Here we compare 16 point defects in crystals that contain titanium by their distance to the site's neighbours, change in volume per atom and density of states near the Fermi level. The values are not measured but calculated, with PBE in CP2K 2026.2.

| crystal | crystal structure | defect | mean distance to neighbours (Å) | change in volume (%) | DOS within 0.4 eV of the Fermi level (states/eV per atom) |
|---|---|---|---|---|---|
| Ti2NbWO8 | Pm | 6.25% F | 2.1639 | 1.125 | 0.37 |
| TiN | NiAs type | O-doped, cell of 36 atoms | 2.1735 | 0.136 | 0.40 |
| Ti3Mo3Si2C4 | P3m1 | 16.7% Hf | 2.2012 | 1.745 | 0.45 |
| Ti3CN2 | P-3m1 | 16.7% Hf | 2.2332 | 3.842 | 0.37 |
| Hf2Ti3N5 | R-3m | 20% C | 2.2366 | 1.554 | 0.37 |
| ZrHf2TiN4 | P2/m | 12.5% O | 2.3551 | 0.670 | 0.34 |
| Ti4CN3 | Pmmm | 8.33% Cl | 2.3803 | 4.078 | 0.42 |
| TiAl4Cu | Cmmm | Fe-doped, cell of 24 atoms | 2.5886 | -1.270 | 0.50 |
| ZrTi2NbSi4 | Pm | 25% Ge | 2.6779 | 2.178 | 0.46 |
| Ti2PtIrSi4 | Pm | 25% Sc | 2.6995 | 2.201 | 0.49 |
| TiAlCoNi | P4mm | 25% W | 2.7575 | -2.156 | 0.81 |
| TiAlPdAs | Pmn2_1 | 25% Zn | 2.8653 | 0.635 | 0.73 |
| HfTiGe2 | Pmma | 25% Zr | 2.9719 | 0.160 | 0.55 |
| TiTaW2 | P2/m | 25% Bi | 3.0477 | 6.723 | 0.83 |
| Ti2InC | P6_3/mmc | 25% Ag | 3.0545 | -1.463 | 0.51 |
| Ti2GaC | P6_3/mmc | 25% Pb | 3.0893 | 3.824 | 0.40 |

By and large, density of states near the Fermi level and distance to the site's neighbours rise together in this table, with a higher density of states near the Fermi level usually meaning a larger distance to the site's neighbours. Compare Fe-doped TiAl4Cu with Ti2GaC with 25% Pb. The density of states near the Fermi level of Fe-doped TiAl4Cu is 0.50 states/eV per atom, that of Ti2GaC with 25% Pb 0.40 states/eV per atom, and yet the distance to the site's neighbours of Fe-doped TiAl4Cu (2.5886 Å) is smaller than that of Ti2GaC with 25% Pb (3.0893 Å). If we separate the 5 crystals that contain nitrogen from the rest, we find a mean distance to the site's neighbours of 2.2757 Å for them and of 2.7379 Å for the others. The distance to the site's neighbours ranges from 2.1639 Å for Ti2NbWO8 with 6.25% F to 3.0893 Å for Ti2GaC with 25% Pb.